Calculations with PBE in FLEUR MaX-R8.1 supply the minimum direct gaps of 14 crystals that contain oxygen, and these values make up the table below. Before these calculations, the structures were relaxed with a different method, r2SCAN. The mean atomic mass requires no calculation of the kind described above, since it is fixed by the formula.

| crystal | structure | mean atomic mass (u) | minimum direct gap (eV) |
|---|---|---|---|
| Hf2GeSnO8 | Cmmm | 56.36 | 2.1 |
| CaZnO2 | R3m | 34.36 | 1.7 |
| ZrHfO4 | I4_1/a | 55.62 | 4.3 |
| YAlO3 | cubic perovskite | 32.78 | 3.5 |
| HfO2 | rutile | 70.16 | 4.0 |
| Y2O3 | R-3c | 45.16 | 4.7 |
| Sc3Zn2InO8 | R-3m | 36.32 | 3.0 |
| BaZr2PbO6 | Amm2 | 62.30 | 3.8 |
| SrTiO3 | cubic perovskite | 36.70 | 2.2 |
| Hf2GeSnO8 | Immm | 56.36 | 2.1 |
| ZrTeH2O6 | R-3 | 31.68 | 3.4 |
| HfAl2PbO6 | P4/mmm | 53.56 | 3.1 |
| Sc3AlO6 | R-3 | 25.78 | 4.2 |
| Sr2ZrSnO6 | Fm-3m | 48.12 | 4.2 |

The minimum direct gap is largest for Y2O3, which reaches 4.7 eV, and smallest for CaZnO2, which has 1.7 eV. For these crystals, knowing the minimum direct gap tells us little about the mean atomic mass.